### Crystals of space group C2 compared by Young's modulus, transverse speed of sound and density

Here we collect the Young's modulus, transverse speed of sound and density of 12 crystals of space group C2. Every value was calculated with PBEsol, using the unnamed plane-wave code. Calculations of this kind do not tell us whether all of these crystals can actually be made. Some of them exist only on paper.

| crystal | Young's modulus (GPa) | transverse speed of sound (km/s) | density (g/cm³) |
|---|---|---|---|
| Li2Al2SeS3 | 52.7 | 2.9 | 2.479 |
| AlGaP2S8 | 40.8 | 2.5 | 2.645 |
| Li2Ga2SeS3 | 53.3 | 2.5 | 3.329 |
| Li2In2SeS3 | 40.9 | 2.0 | 3.746 |
| Ga3As2PO12 | 55.8 | 2.4 | 3.964 |
| Zn3SiGe2P6 | 129.2 | 3.6 | 3.976 |
| Fe2TeSO8F2 | 76.6 | 2.8 | 4.017 |
| Si5Ge6Sn | 126.1 | 3.5 | 4.314 |
| ZrTiSi3Ge | 243.5 | 4.4 | 5.298 |
| Zn2Cd4Te3S3 | 49.4 | 1.8 | 5.420 |
| Ga3In2As5 | 84.7 | 2.5 | 5.466 |
| AlGaCu2Te2Se2 | 72.1 | 2.2 | 5.502 |

If you sort the crystals by transverse speed of sound, the Young's modulus generally climbs along with it, if not at every single step. Not every crystal fits, though. Li2Al2SeS3 has a higher transverse speed of sound than Ga3In2As5 (2.9 km/s against 2.5 km/s), yet a lower Young's modulus (52.7 GPa against 84.7 GPa). Of all the crystals in the table, ZrTiSi3Ge has the highest transverse speed of sound at 4.4 km/s, while Zn2Cd4Te3S3 has the lowest transverse speed of sound at 1.8 km/s.